## Table of volume per atom and density for crystals of space group Pm-3n

This table reports calculated volume per atom and density for 9 crystals of space group Pm-3n. The calculations were made with HSE06 in the unnamed plane-wave code. The column of mean atomic masses is derived from the formulas alone.

| crystal | volume per atom (Å³) | mean atomic mass (u) | density (g/cm³) |
|---|---|---|---|
| Ti3Ir | 15.5 | 84 | 9.0 |
| Nb3Co | 15.9 | 84 | 8.8 |
| AlMo3 | 14.9 | 79 | 8.8 |
| Nb3Ni | 16.1 | 84 | 8.7 |
| Nb3Ge | 16.9 | 88 | 8.6 |
| Fe3As | 13.1 | 61 | 7.7 |
| V3Sn | 14.8 | 68 | 7.6 |
| V3Ni | 12.3 | 53 | 7.2 |
| V3Ge | 13.1 | 56 | 7.1 |

Where one crystal has a larger volume per atom than another, its mean atomic mass is in most cases higher too. The 3 crystals that contain niobium have a mean volume per atom of 16.3 Å³, and the others one of 13.9 Å³.